This table collects the calculated ionisation energy and minimum direct gap of 8 films that contain titanium. All values come from HSEsol calculations carried out in the unnamed plane-wave code. Before these calculations, the crystal structures were relaxed with PBEsol.

| crystal | crystal structure | film | ionisation energy (eV) | minimum direct gap (eV) |
|---|---|---|---|---|
| TiPtSi(010) | Pnma | 3.8 Å | 4.58 | 0.213 |
| Hf2Ti2TeO7(100) | – | 12 Å, Te at the surface | 5.44 | 1.248 |
| Ti3Se2O4(001) | – | 7 Å, Se at the surface | 6.76 | 1.422 |
| Ti3S2O4(001) | – | 7 Å, S at the surface | 7.57 | 2.004 |
| Hf2Ti2SeO7(100) | – | 12 Å, Se at the surface | 6.54 | 2.279 |
| ZrTiPb2O6(010) | Amm2 | 4.0 Å | 5.75 | 2.511 |
| TiO2(100) | P2_1/c | 14.1 Å | 8.71 | 3.703 |
| HfTiO4(100) | – | 12 Å, O at the surface | 8.35 | 5.251 |

- There is a general tendency for a larger minimum direct gap to be accompanied by a higher ionisation energy.
- One departure from the tendency involves ZrTiPb2O6(010) and Ti3Se2O4(001). Although ZrTiPb2O6(010) has the larger minimum direct gap of the two, at 2.511 eV against 1.422 eV, its ionisation energy of 5.75 eV is lower than the 6.76 eV of Ti3Se2O4(001).
- The ionisation energy ranges from 4.58 eV for TiPtSi(010) to 8.71 eV for TiO2(100).